This table gathers shear modulus, density and mean nearest-neighbour distance for 7 crystals that contain copper. All of them came from vdW-DF-C09 calculations run in SIESTA 5.4.2.

\begin{tabular}{lrrrr}
\hline
crystal & structure & shear modulus (GPa) & density (g/cm³) & mean nearest-neighbour distance (Å) \\
\hline
InCu2Ag & F-43m & 20.2 & 9.57 & 2.702 \\
TaCuO3 & R-3c & 71.2 & 8.82 & 2.000 \\
In4CuAg & I422 & 25.3 & 8.40 & 2.828 \\
LaCu & CsCl type & 13.2 & 7.51 & 3.076 \\
CuO & rock salt & 53.1 & 7.20 & 2.093 \\
ZnCu3O4 & Pm-3m & 60.3 & 7.14 & 2.103 \\
Zn3CuO4 & Pm-3m & 76.7 & 7.08 & 2.117 \\
\hline
\end{tabular}

The shear modulus ranged from 13.2 GPa for LaCu to 76.7 GPa for Zn3CuO4. Where the shear modulus was higher, the mean nearest-neighbour distance was usually smaller. A counterexample came from Zn3CuO4 and CuO: with 76.7 GPa the shear modulus of Zn3CuO4 was higher than the 53.1 GPa of CuO, but its mean nearest-neighbour distance of 2.117 Å was larger than 2.093 Å. Averaged over the 4 crystals that contain oxygen, the shear modulus came to 65.3 GPa. For the others it was 19.6 GPa.